I ran PBE calculations in SIESTA for 13 films that contain cadmium, and the table below gives the density of states near the Fermi level and work function that came out of them. The geometries come from an earlier relaxation with PBEsol, not from these calculations.

```
crystal	crystal structure	film	DOS within 0.2 eV of the Fermi level (states/eV per atom)	work function (eV)
CdAg3(0001)	P6_3/mmc	4.7 Å	0.293	4.39
Sc2CdCu3Si3(10-10)	–	11 Å, Cd at the surface	0.499	4.19
Ta9Ga4Cd2(100)	–	10 Å, Cd at the surface	0.785	3.91
RbCd4As3(11-20)	R-3m	11.2 Å	0.064	3.90
CdNiHg2Pb2(11-20)	R-3m	9.3 Å	0.515	3.60
Ca2MgCdSi2(11-20)	–	9 Å, Cd at the surface	0.591	3.57
Al2CdPt(10-10)	P-3m1	3.6 Å	0.595	3.22
Sc9InCd2(111)	–	8 Å, Cd at the surface	1.676	3.14
Sc4CdPb(11-20)	P-6m2	10.0 Å	1.386	3.09
CaCdPb(10-10)	P-62m	6.7 Å	0.639	2.74
CaLa2ScCd4(110)	–	11 Å, Sc at the surface	1.055	2.69
CaLa2YCd4(110)	–	11 Å, Y at the surface	0.998	2.64
CaLaCd2(110)	–	11 Å, Ca at the surface	0.763	2.33
```

No crystal in the table has a density of states near the Fermi level above that of Sc9InCd2(111), which is 1.676 states/eV per atom, or below that of RbCd4As3(11-20), which is 0.064 states/eV per atom. The work function tends to move opposite to the density of states near the Fermi level, in the sense that crystals whose density of states near the Fermi level is higher mostly have a smaller work function. An example that does not follow the pattern is Sc9InCd2(111), whose density of states near the Fermi level of 1.676 states/eV per atom exceeds the 0.763 states/eV per atom of CaLaCd2(110), while the work function of Sc9InCd2(111) (3.14 eV) is larger than that of CaLaCd2(110) (2.33 eV). The mean density of states near the Fermi level is 1.154 states/eV per atom for the 4 crystals that contain scandium and 0.583 states/eV per atom for all the others.